### Calculated surface energy, work function, density of states near the Fermi level and maximum atomic spin moment for films with (001) faces

Calculated surface energy, work function, density of states near the Fermi level and maximum atomic spin moment of 9 films with (001) faces are collected in the table. All values were obtained with PBE in SIESTA 5.4.2.

```
crystal        crystal structure    film  surface energy (J/m²)  work function (eV)  DOS within 0.2 eV of the Fermi level (states/eV per atom)  max. spin moment of an atom (μB)
Cs2Mo(001)                  Pnma  18.9 Å                  0.256               0.692                                                        0.8                              5.03
CrTe(001)              rock salt  17.2 Å                  0.365               4.023                                                        0.4                              4.24
Cr3Te4(001)                 C2/m  12.3 Å                  0.845               4.653                                                        0.5                              3.73
MnNi2Ge2(001)               Cmcm   5.0 Å                  1.069               4.780                                                        1.0                              3.39
CoCu2(001)                I4/mmm  22.0 Å                  1.825               4.472                                                        0.8                              1.68
Co2Cu(001)                  P2/m   6.2 Å                  1.996               4.702                                                        1.0                              1.75
MnO2(001)                 rutile   4.3 Å                  2.072               5.114                                                        0.7                              3.02
Ni(001)                      fcc   5.3 Å                  2.530               4.695                                                        1.7                              0.74
Mn2Ru3(001)                 Immm  19.9 Å                  2.850               3.981                                                        1.2                              2.34
```

The largest maximum atomic spin moment in the set belongs to Cs2Mo(001), at 5.03 μB, while Ni(001) has the smallest maximum atomic spin moment, at 0.74 μB. Crystals with a larger maximum atomic spin moment tend to have a lower surface energy. MnO2(001) departs from this trend. Its maximum atomic spin moment is larger than that of CoCu2(001) (3.02 μB against 1.68 μB), yet its surface energy is higher (2.072 J/m² against 1.825 J/m²).